## Calculated maximum atomic spin moment and maximum gap near the Fermi level of point defects in crystals that contain phosphorus

For 12 point defects in crystals that contain phosphorus, the maximum atomic spin moment and maximum gap near the Fermi level were calculated with r2SCAN. The program used was GPAW. The table below shows the results. The crystal structures were relaxed beforehand with a different method, PBEsol.

| crystal | crystal structure | defect | max. spin moment of an atom (μB) | max. gap near the Fermi level (eV) |
|---|---|---|---|---|
| NbPO5 | P4/nmm | Hf-doped, cell of 28 atoms | 0.267 | 3.390 |
| Al2AsP | R3m | As vacancy, cell of 27 atoms | 0.149 | 1.286 |
| Al2GaAs2P | P3m1 | Ga vacancy, cell of 23 atoms | 0.216 | 1.284 |
| AlGa2In3P6 | Pm | In vacancy (site 3 of 3), cell of 23 atoms | 0.196 | 1.256 |
| AlGa2P3 | I-4m2 | P vacancy (next to 2 Al and 2 Ga), cell of 29 atoms | 0.108 | 0.998 |
| GaAlP2 | Pmn2_1 | P vacancy (next to 1 Al and 3 Ga), +1.5% biaxial strain in the (001) plane, cell of 31 atoms | 0.126 | 0.885 |
| AlGa5P6 | P3m1 | P vacancy (site 5 of 6), cell of 35 atoms | 0.062 | 0.877 |
| SrLiIn3P4 | P-43m | 16.7% Cd | 0.081 | 0.675 |
| Ga3AsP2 | I-4m2 | P vacancy, cell of 29 atoms | 0.061 | 0.561 |
| GaBAsP | R3m | P vacancy, −1.2% biaxial strain in the (0001) plane, cell of 27 atoms | 0.127 | 0.548 |
| Al2GaIn2P5 | Cm | In vacancy (site 2 of 2), cell of 29 atoms | 0.138 | 0.479 |
| Al4As3P | Pmm2 | Al-on-P antisite, −2.4% biaxial strain in the (001) plane, cell of 32 atoms | 0.008 | 0.233 |

Crystals with a larger maximum gap near the Fermi level mostly have a larger maximum atomic spin moment as well. This is a tendency, not a strict rule. The tendency does not hold for the P vacancy in AlGa5P6 and the In vacancy in Al2GaIn2P5. For the P vacancy in AlGa5P6, the maximum gap near the Fermi level is 0.877 eV and the maximum atomic spin moment is 0.062 μB. For the In vacancy in Al2GaIn2P5, they are 0.479 eV and 0.138 μB. So the P vacancy in AlGa5P6 has the larger maximum gap near the Fermi level but the smaller maximum atomic spin moment.